Table of densities of states near the Fermi level for crystals of two elements

For 14 crystals of two elements, we calculated the densities of states near the Fermi level with revPBE, using VASP, and collect the results in the following table. The geometries entering these calculations come from a prior relaxation with PBE. The mean atomic mass is given for reference. It depends only on the formula and was not computed.

| crystal | structure | mean atomic mass (u) | DOS within 0.2 eV of the Fermi level (states/eV per atom) |
|---|---|---|---|
| ZrN | NiAs type | 52.62 | 0.28 |
| Ti4O5 | I4/m | 30.16 | 0.45 |
| Au3Bi | Pmmn | 199.97 | 0.44 |
| VO2 | fluorite | 27.65 | 0.68 |
| NiSi | Pnma | 43.39 | 0.26 |
| FeSi | C2/m | 41.97 | 0.62 |
| Ru3Mo | P-6m2 | 99.79 | 0.98 |
| Cu3Au7 | C2 | 156.94 | 0.32 |
| AuSn4 | Ccce | 134.36 | 0.47 |
| WAs2 | C2/m | 111.23 | 0.40 |
| Cu3Pt7 | C2 | 155.62 | 1.20 |
| WMo3 | P4/mmm | 117.92 | 0.52 |
| W5Mo2 | Fmmm | 158.73 | 0.49 |
| Zn7Cu3 | C2 | 64.83 | 0.25 |

In this table, the mean atomic mass and the density of states near the Fermi level show no clear relation to each other. Although the mean atomic mass of Cu3Pt7 (155.62 u) is close to that of W5Mo2 (158.73 u), the two differ clearly in density of states near the Fermi level, with 1.20 states/eV per atom and 0.49 states/eV per atom. The highest density of states near the Fermi level in the table belongs to Cu3Pt7, with 1.20 states/eV per atom, and the lowest density of states near the Fermi level to Zn7Cu3, with 0.25 states/eV per atom.